The mean nearest-neighbour distance, density of states near the Fermi level, work function and surface energy of films with (001) faces

Using Quantum ESPRESSO at the PBEsol level, we have calculated the mean nearest-neighbour distance, density of states near the Fermi level, work function and surface energy of 10 films with (001) faces, and the table below sets them side by side.

| crystal | crystal structure | film | mean nearest-neighbour distance (Å) | DOS within 0.2 eV of the Fermi level (states/eV per atom) | work function (eV) | surface energy (J/m²) |
|---|---|---|---|---|---|---|
| Ti(001) | fcc | 4.1 Å | 2.69 | 1.40 | 4.11 | 1.6 |
| V(001) | bcc | 7.4 Å | 2.48 | 1.08 | 3.83 | 2.7 |
| TiCu(001) | P4/nmm | 17.5 Å | 2.56 | 0.93 | 4.26 | 2.7 |
| LiCoAs(001) | P4/nmm | 6.1 Å | 2.44 | 0.86 | 3.05 | 0.4 |
| Ta2VC3(001) | Immm | 13.8 Å | 2.13 | 0.59 | 4.13 | 3.8 |
| LaTe(001) | rock salt | 9.6 Å | 3.11 | 0.52 | 2.79 | 0.5 |
| Fe2MoB4(001) | Immm | 18.8 Å | 1.93 | 0.51 | 4.70 | 2.7 |
| HfTiSi4(001) | P2/c | 12.1 Å | 2.52 | 0.48 | 4.73 | 2.0 |
| Nb2CrCN2(001) | Immm | 9.2 Å | 2.07 | 0.43 | 3.49 | 2.0 |
| TiN(001) | rock salt | 18.9 Å | 2.07 | 0.39 | 2.97 | 1.5 |

In the table, Ta2VC3(001) has the highest surface energy and LiCoAs(001) the lowest, with values of 3.8 J/m² and 0.4 J/m² respectively. On the whole, crystals with a larger work function also tend to have a higher surface energy, although the trend is not without exceptions. The tendency does not hold for HfTiSi4(001) and Ta2VC3(001). With a larger work function (4.73 eV against 4.13 eV), HfTiSi4(001) still has a lower surface energy (2.0 J/m² against 3.8 J/m²).